The heat capacity at 300 K and longitudinal speed of sound given below were computed for 12 crystals of space group P4/mmm at the PBEsol level, with VASP used for all runs.

| crystal | isobaric heat capacity at 300 K (J/(K·mol of atoms)) | longitudinal speed of sound (km/s) |
|---|---|---|
| TiVC2 | 17.6 | 10.263 |
| TiTaC2 | 18.0 | 7.836 |
| TiNbC2 | 18.1 | 9.529 |
| LiScPd2 | 23.3 | 4.788 |
| Al2CuRh | 23.4 | 6.122 |
| Mg4SiSn | 23.5 | 5.707 |
| Mg2AuRh | 23.8 | 4.534 |
| ScAl2In | 23.8 | 5.782 |
| Y2SbP | 24.2 | 5.050 |
| Sr2TeS | 25.0 | 4.197 |
| BaSrTe2 | 25.1 | 3.424 |
| PtRh | 25.3 | 5.156 |

The lowest longitudinal speed of sound is obtained for BaSrTe2 (3.424 km/s) and the highest longitudinal speed of sound for TiVC2 (10.263 km/s). Heat capacity at 300 K and longitudinal speed of sound run roughly against each other: the crystals with a higher heat capacity at 300 K mostly have a lower longitudinal speed of sound.

An exception is found for ScAl2In and LiScPd2: ScAl2In has the higher heat capacity at 300 K of the two (23.8 J/(K·mol of atoms) against 23.3 J/(K·mol of atoms)), yet its longitudinal speed of sound is higher (5.782 km/s against 4.788 km/s). A steady decrease in longitudinal speed of sound is seen when one element is replaced by the next one down its group: TiVC2 10.263 km/s, TiNbC2 9.529 km/s, TiTaC2 7.836 km/s. A mean longitudinal speed of sound of 9.209 km/s is obtained for the 3 crystals that contain carbon, compared with 4.973 km/s for the others.